Point defects in crystals that contain nitrogen compared by maximum gap near the Fermi level, change in volume per atom and distance to the site's neighbours

For each of 9 point defects in crystals that contain nitrogen the table gives maximum gap near the Fermi level, change in volume per atom and distance to the site's neighbours from r2SCAN calculations run in the unnamed plane-wave code.

```
crystal,crystal structure,defect,max. gap near the Fermi level (eV),change in volume (%),mean distance to neighbours (Å)
SiN2,Pa-3,"Se-doped, cell of 48 atoms",2.5,2.650,2.07
Al5GaN6,P3m1,"O-doped, cell of 48 atoms",3.5,0.825,1.95
PtN2,Pa-3,"Cd-doped, cell of 48 atoms",0.9,1.611,2.21
Mg2TaN3,C2/m,"Zr-doped, cell of 36 atoms",1.7,1.288,2.19
GaN,zinc blende,"Ru-doped, cell of 32 atoms",1.2,1.107,2.02
MgCN2,P6_3/mmc,"In-doped, cell of 72 atoms",2.8,1.580,2.35
AlN,wurtzite,"Si-doped, cell of 48 atoms",4.8,0.156,1.78
Mg3BN3,P4/mmm,"O-doped, cell of 56 atoms",0.8,-0.438,2.18
ScInN2,P4/mmm,"S-doped, cell of 32 atoms",0.6,3.536,2.49
```

The distance to the site's neighbours ranges from 1.78 Å for Si-doped AlN to 2.49 Å for S-doped ScInN2. In this table, a larger distance to the site's neighbours usually comes with a larger change in volume per atom. The tendency fails for Zr-doped Mg2TaN3 compared with Se-doped SiN2. Its distance to the site's neighbours is larger (2.19 Å against 2.07 Å), but its change in volume per atom is smaller (1.288 % against 2.650 %). Likewise, O-doped Mg3BN3 has a larger distance to the site's neighbours than O-doped Al5GaN6 (2.18 Å vs. 1.95 Å), while its change in volume per atom is smaller (-0.438 % vs. 0.825 %). Zr-doped Mg2TaN3 and O-doped Mg3BN3 have nearly the same distance to the site's neighbours (2.19 Å and 2.18 Å) but clearly different changes in volume per atom (1.288 % and -0.438 %).